# Results for crystals of space group I-42d: birefringence, transverse speed of sound and elastic constant C11

Here you find 10 crystals of space group I-42d, each with its birefringence, transverse speed of sound and elastic constant C11. These numbers come from PBEsol calculations run in the unnamed plane-wave code.

| crystal | birefringence, extraordinary less ordinary index | transverse speed of sound (km/s) | C11 (GPa) |
|---|---|---|---|
| CO2 | -0.01 | 6.31 | 313 |
| BeGeN2 | 0.02 | 5.42 | 319 |
| MgGeN2 | 0.09 | 4.22 | 244 |
| ZnBeS2 | -0.03 | 3.71 | 133 |
| AgPN2 | -0.07 | 3.61 | 298 |
| LiAlS2 | 0.04 | 3.20 | 68 |
| GeO2 | 0.01 | 2.21 | 59 |
| LiInS2 | 0.07 | 2.16 | 49 |
| LiGaSe2 | 0.10 | 2.01 | 54 |
| LiAlTe2 | 0.07 | 1.75 | 41 |

In most cases, the crystal with the higher elastic constant C11 also has the higher transverse speed of sound. BeGeN2 and CO2 go against this tendency. With an elastic constant C11 of 319 GPa, BeGeN2 is above CO2 (313 GPa), while the transverse speed of sound of BeGeN2, 5.42 km/s, is lower than that of CO2, 6.31 km/s. The highest transverse speed of sound in the table belongs to CO2, with 6.31 km/s, and the lowest to LiAlTe2, with 1.75 km/s. The 4 crystals that contain lithium have a mean transverse speed of sound of 2.28 km/s, while the others average 4.25 km/s.